Here are minimum direct gaps for 10 crystals that contain nitrogen. None of these are measured. They were calculated with GLLB-SC in GPAW. Geometry: relaxed with rev-vdW-DF2 before the calculations shown here. The mean atomic mass does not depend on the method. It follows from the formula.

```
crystal	minimum direct gap (eV)	mean atomic mass (u)
BN (R3m)	7.70	12.4
AlB3N4 (Pm)	5.95	14.4
AlBN2 (Pmmn)	5.92	16.5
AlB2N3 (Cmcm)	4.78	15.1
InB2N3 (Fmm2)	4.68	29.7
BSbN2 (P-3m1)	3.04	40.1
AsN (Cmc2_1)	2.86	44.5
InB7N8 (Amm2)	2.43	18.9
ScB2N3 (Amm2)	1.77	18.1
Ge2NF (Aem2)	1.59	44.6
```

There is a tendency here. A higher mean atomic mass mostly means a smaller minimum direct gap. The tendency does not hold for BSbN2 and ScB2N3. The mean atomic mass is 40.1 u for BSbN2 and 18.1 u for ScB2N3. The minimum direct gap is 3.04 eV for BSbN2 and 1.77 eV for ScB2N3, so larger for BSbN2.

The largest minimum direct gap in the table belongs to BN. The smallest belongs to Ge2NF. Consider the 3 crystals that contain aluminium. On average their minimum direct gap is 5.55 eV. The remaining crystals average 3.44 eV.